**Calculated volume per atom, formation energy and effective hole mass for crystals that contain aluminium**

In this section we look at 11 crystals that contain aluminium, whose volume per atom, formation energy and effective hole mass were calculated with PBEsol in VASP and are given in the table below.

| crystal | volume per atom (Å³) | formation energy (eV/atom) | hole mass (mₑ) |
|---|---|---|---|
| AlGa2In2As2P3 (Cm) | 23.1 | -0.31 | 0.155 |
| Al4InSb2As3 (Cm) | 26.4 | -0.24 | 0.165 |
| Al2Ga2InP5 (Pm) | 21.2 | -0.41 | 0.267 |
| Al6SbAsP4 (Pm) | 22.2 | -0.44 | 0.308 |
| AlInS3 (R-3c) | 19.1 | -0.73 | 0.312 |
| Sc4Al3GaN8 (Pm) | 10.0 | -1.50 | 0.329 |
| Sc6AlInN8 (Cm) | 11.0 | -1.66 | 0.423 |
| Li2AlGaSe4 (I-4) | 23.0 | -0.97 | 0.490 |
| MgSc3ZnAlO8 (R3m) | 11.3 | -3.09 | 1.035 |
| YScAl2N4 (Pm) | 13.1 | -1.44 | 1.753 |
| ScAlP2 (P3m1) | 22.9 | -0.68 | 2.230 |

- The table suggests that the volume per atom generally follows the formation energy: crystals whose formation energy is higher mostly have a volume per atom that is larger too.
- Looking closely, Al2Ga2InP5 and Li2AlGaSe4 do not fit the pattern. The formation energy is -0.41 eV/atom for Al2Ga2InP5 and -0.97 eV/atom for Li2AlGaSe4, while the volume per atom is 21.2 Å³ for Al2Ga2InP5 and 23.0 Å³ for Li2AlGaSe4, so the volume per atom of Al2Ga2InP5 is smaller.
- The crystals Sc4Al3GaN8 and MgSc3ZnAlO8 also go against the tendency. With -1.50 eV/atom against -3.09 eV/atom, Sc4Al3GaN8 has the higher formation energy of the two, but its volume per atom (10.0 Å³) is smaller than the 11.3 Å³ of MgSc3ZnAlO8.
- The 3 crystals that contain nitrogen have a mean volume per atom of 11.4 Å³, while the remaining ones average 21.1 Å³.

Calculations of this type leave open whether all the crystals listed can be made, and some of them have so far existed only on paper.